## Computed density of states near the Fermi level, mean nearest-neighbour distance and surface energy of selected films with (0001) faces

Calculations with r2SCAN in the unnamed plane-wave code supplied the density of states near the Fermi level, mean nearest-neighbour distance and surface energy shown below for 12 films with (0001) faces.

```
crystal         crystal structure    film  DOS within 0.2 eV of the Fermi level (states/eV per atom)  mean nearest-neighbour distance (Å)  surface energy (J/m²)
Ni3S2(0001)                   R32   9.5 Å                                                       0.80                                 2.21                   1.44
Pt2Bi3Sb(0001)                R-3  11.9 Å                                                       0.56                                 2.75                   1.01
W4Mo(0001)                   R-3m   4.5 Å                                                       0.62                                 2.48                   3.75
Ti(0001)                   P6/mmm   6.5 Å                                                       1.11                                 2.66                   2.06
Ag(0001)                 P6_3/mmc  11.8 Å                                                       0.27                                 2.89                   0.89
Nb3S4(0001)                P6_3/m   6.7 Å                                                       0.48                                 2.40                   1.12
Cu3Sn(0001)              P6_3/mmc   4.2 Å                                                       0.47                                 2.57                   1.06
InAuSn(0001)                 R-3m  15.3 Å                                                       0.40                                 2.85                   0.41
Cu2Sn3(0001)             P6_3/mmc   6.3 Å                                                       0.60                                 2.65                   0.74
Co(0001)                      hcp  13.9 Å                                                       0.72                                 2.43                   2.26
PaPt3(0001)              P6_3/mmc   7.5 Å                                                       0.93                                 2.84                   1.45
TaGe2(0001)                P6_222  13.5 Å                                                       0.56                                 2.60                   1.86
```

- The surface energy ranges from 0.41 J/m² for InAuSn(0001) to 3.75 J/m² for W4Mo(0001).
- As a rule, though not without exceptions, the crystals whose density of states near the Fermi level is higher also have the higher surface energy.
- One exception is Cu2Sn3(0001): its density of states near the Fermi level of 0.60 states/eV per atom is higher than the 0.48 states/eV per atom of Nb3S4(0001), but its surface energy, 0.74 J/m², is lower than that of Nb3S4(0001), 1.12 J/m².
- Among the entries, 3 crystals contain tin. Their mean surface energy is 0.74 J/m², while that of the others is 1.76 J/m².